# Survey of maximum atomic spin moment, band gap on the k-point mesh and formation energy across crystals that contain potassium

The table below lists the maximum atomic spin moment, band gap on the k-point mesh and formation energy of 6 crystals that contain potassium, calculated with PBE+U in VASP 6.6.1. Gaps under 0.1 eV are given as zero. The column for mean atomic mass is derived from the chemical formulae rather than from the calculations.

| crystal | structure | max. spin moment of an atom (μB) | gap on the k-point mesh (eV) | mean atomic mass (u) | formation energy (eV/atom) |
|---|---|---|---|---|---|
| K3V2CrO8 | P-3m1 | 2.87 | 2.9 | 28.51 | -2.389 |
| K2MnSe2O7 | P-42_1m | 4.58 | 1.9 | 33.59 | -1.615 |
| K4Zr3V2O12 | P-3m1 | 1.14 | 1.3 | 34.47 | -2.897 |
| RbKNi2F6 | P4/mmm | 1.83 | 5.7 | 35.59 | -2.656 |
| K5V2TlO7 | Pc | 0.99 | 1.3 | 40.92 | -2.029 |
| KNiW2O8 | P-3m1 | 1.75 | 0.0 | 49.46 | -1.853 |

In the majority of cases, the crystals of higher mean atomic mass are those of smaller maximum atomic spin moment. One departure from the trend concerns K2MnSe2O7 and K3V2CrO8. With 33.59 u against 28.51 u, K2MnSe2O7 has the higher mean atomic mass, but its maximum atomic spin moment (4.58 μB) is larger than that of K3V2CrO8 (2.87 μB). K2MnSe2O7 shows the largest maximum atomic spin moment in the set, 4.58 μB, while the smallest maximum atomic spin moment, 0.99 μB, is found for K5V2TlO7.